### Crystals of space group P6_3/mmc compared by volume per atom and density

Below are SevenNet-l3i5 values of volume per atom and density for 7 crystals of space group P6_3/mmc, obtained with SevenNet.

| crystal | volume per atom (Å³) | density (g/cm³) |
|---|---|---|
| Hf3Al3C5 | 12.002 | 8.51 |
| V2AlC | 12.060 | 4.85 |
| LuGaO3 | 12.135 | 8.01 |
| BaSrMn2O6 | 12.947 | 5.53 |
| Ti2InC | 15.243 | 6.06 |
| CaClF | 18.750 | 2.79 |
| Na3As | 25.444 | 2.35 |

A larger volume per atom tends to go with a lower density. Compared with V2AlC, Ti2InC has a larger volume per atom, 15.243 Å³ against 12.060 Å³, but a higher density, 6.06 g/cm³ against 4.85 g/cm³. Ti2InC is denser than V2AlC despite its larger volume per atom, because its mean atomic mass is higher (55.64 u against 35.22 u). The 3 crystals that contain carbon have a mean volume per atom of 13.102 Å³, against 17.319 Å³ for the rest. V2AlC and LuGaO3 match closely in volume per atom, at 12.060 Å³ and 12.135 Å³, yet their densities are 4.85 g/cm³ and 8.01 g/cm³. Extremes of volume per atom: Na3As at 25.444 Å³ and Hf3Al3C5 at 12.002 Å³.